Using VASP with PBE+U, we calculated the band gaps for 11 crystals that contain scandium. The table shows what came out. All structures used here had first been relaxed with PBEsol. Note for the mean atomic mass: it comes from the formula alone, not from the calculations.

```json
[
  {"crystal": "ScVCd2O6 (P4/mmm)", "band gap (eV)": 0.00, "mean atomic mass (u)": 41.67},
  {"crystal": "ScNbCd2O6 (P4/mmm)", "band gap (eV)": 0.00, "mean atomic mass (u)": 45.87},
  {"crystal": "ScCd2AsO6 (P4/mmm)", "band gap (eV)": 0.00, "mean atomic mass (u)": 44.07},
  {"crystal": "ScTlSe2 (R-3m)", "band gap (eV)": 0.38, "mean atomic mass (u)": 101.82},
  {"crystal": "MgSc4ZnSe8 (F-43m)", "band gap (eV)": 0.56, "mean atomic mass (u)": 64.38},
  {"crystal": "MgSc4CdSe8 (F-43m)", "band gap (eV)": 0.70, "mean atomic mass (u)": 67.74},
  {"crystal": "CaMgSc4Se8 (F-43m)", "band gap (eV)": 1.48, "mean atomic mass (u)": 62.57},
  {"crystal": "ScZnInO4 (R3m)", "band gap (eV)": 2.23, "mean atomic mass (u)": 41.31},
  {"crystal": "ScIn3O6 (R3)", "band gap (eV)": 2.27, "mean atomic mass (u)": 48.54},
  {"crystal": "KScTi2O6 (I-42m)", "band gap (eV)": 2.54, "mean atomic mass (u)": 27.58},
  {"crystal": "La2ScAlO6 (P4/mmm)", "band gap (eV)": 2.96, "mean atomic mass (u)": 44.58}
]
```

We see no clear link between the mean atomic mass and the band gap among these crystals. If we split the table, the 4 crystals that contain cadmium come to a mean band gap of 0.17 eV, compared with 1.77 eV for the others. Compare ScVCd2O6 and ScZnInO4. Their mean atomic masses are close, at 41.67 u and 41.31 u, while the band gap is 0.00 eV for ScVCd2O6 and 2.23 eV for ScZnInO4.